The following entries cover 7 point defects in crystals that contain germanium. Their maximum atomic spin moment and gap between filled and empty levels are calculated values, obtained with LDA in SIESTA. All structures used here had first been relaxed with PBEsol.

\begin{tabular}{lrrrr}
\hline
crystal & crystal structure & defect & max. spin moment of an atom (μB) & gap between filled and empty levels (eV) \\
\hline
SiGe2 & F222 & Mn-doped, −1\% biaxial strain in the (110) plane, cell of 30 atoms & 3.136 & 0.000 \\
Ge2SiN4 & R3m & Cr-doped, cell of 28 atoms & 1.721 & 0.119 \\
Si2GeO6 & C2 & Si vacancy, cell of 35 atoms & 0.995 & 0.133 \\
Si3Ge3N8 & R3 & Si vacancy, cell of 27 atoms & 0.679 & 0.000 \\
GeO2 & P3\_221 & F interstitial, cell of 28 atoms & 0.525 & 0.664 \\
MgZnGe2O6 & R3 & Zn-on-Ge antisite (site 2 of 2), cell of 40 atoms & 0.202 & 0.166 \\
SiGe3 & Cm & Ge vacancy (site 6 of 9), cell of 35 atoms & 0.000 & 0.000 \\
\hline
\end{tabular}

A mean gap between filled and empty levels of 0.321 eV is found for the 3 crystals that contain oxygen, and one of 0.030 eV for the remainder. The values give no sign of a systematic link between the gap between filled and empty levels and the maximum atomic spin moment.